Young's modulus and elastic constant C12 across crystals of space group R3m that contain tellurium

We run PBE calculations in VASP on 14 crystals of space group R3m that contain tellurium and collect their Young's modulus and elastic constant C12 in the table below. We don't compute the mean atomic mass. It follows directly from the chemical formula.

| crystal | mean atomic mass (u) | Young's modulus (GPa) | C12 (GPa) |
|---|---|---|---|
| SnPbTeS | 121.39 | 25 | 27.5 |
| MgCdTe2 | 97.98 | 34 | 26.5 |
| MgHgTeSe | 107.87 | 37 | 30.1 |
| Mg2BeCd2Te5 | 92.04 | 37 | 26.6 |
| Cd2TeSe | 107.85 | 38 | 29.7 |
| ZnCd3HgTe5 | 124.12 | 38 | 26.0 |
| Mg2Zn2HgTe5 | 101.80 | 39 | 26.2 |
| Mg4TeSe3 | 57.72 | 41 | 31.2 |
| MgZn4Te5 | 92.38 | 50 | 27.5 |
| ZnHgTeS | 106.41 | 51 | 32.0 |
| Ge4Te3S | 88.17 | 51 | 20.1 |
| Zn5Te3Se2 | 86.76 | 61 | 31.4 |
| Be3HgTe2S2 | 68.37 | 80 | 39.3 |
| ZnBe3Te2S2 | 51.47 | 102 | 39.6 |

Of all these crystals, SnPbTeS shows the lowest Young's modulus at 25 GPa, while ZnBe3Te2S2 reaches 102 GPa, the highest Young's modulus here. The table shows a clear tendency. Crystals whose mean atomic mass is higher mostly have a Young's modulus that is lower. One exception shows up with ZnHgTeS and Mg2BeCd2Te5: ZnHgTeS has the higher mean atomic mass (106.41 u against 92.04 u), and still its Young's modulus is higher, 51 GPa against 37 GPa. The 3 crystals that contain beryllium have a mean Young's modulus of 73 GPa, and the others have one of 42 GPa.